## Crystals that contain titanium: elastic constant C44, Poisson's ratio and minimum optical phonon frequency

Using UPET and PET-OMAD-S, the elastic constant C44, Poisson's ratio and minimum optical phonon frequency were calculated for 11 crystals that contain titanium, as listed in the table below.

```
crystal,structure,C44 (GPa),Poisson's ratio,min. optical phonon at Γ (cm⁻¹)
TiSi5N8,F-43m,203.6,0.263,274.8
TiAlIrRu,F-43m,124.7,0.262,209.7
TiMoCN,R3m,194.0,0.262,191.0
Ti3CN2,P-3m1,199.0,0.228,189.6
TiTaCN,P3m1,141.4,0.263,162.4
TiTaNb2C4,I-4m2,118.9,0.262,141.4
Ti3AlN4,P3m1,76.0,0.328,126.9
Mg2ZrTiS6,R3,31.6,0.320,92.6
TiTa2N,P4/nmm,77.2,0.345,69.9
Mg2TiGeSe6,R3,19.6,0.345,66.0
TiMoN2,R-3m,182.6,0.324,-72.7
```

Looking at the minimum optical phonon frequency, TiMoN2 is at the low end of the table with -72.7 cm⁻¹ and TiSi5N8 at the high end with 274.8 cm⁻¹. In general, where the Poisson's ratio is higher, the minimum optical phonon frequency is lower, with some exceptions.

It does not hold for TiSi5N8 and Ti3CN2. Here the crystal with the higher Poisson's ratio, TiSi5N8 (0.263 against 0.228), is also the one whose minimum optical phonon frequency is higher (274.8 cm⁻¹ against 189.6 cm⁻¹). With a Poisson's ratio of 0.320, Mg2ZrTiS6 is very close to TiMoN2 at 0.324. In minimum optical phonon frequency, however, the two are well apart, at 92.6 cm⁻¹ and -72.7 cm⁻¹. In this table, a negative frequency stands for an imaginary one. An imaginary frequency means the structure is not stable in this form. Not every crystal here has necessarily been made. Calculations like these cannot tell which ones can be, and some exist only on paper.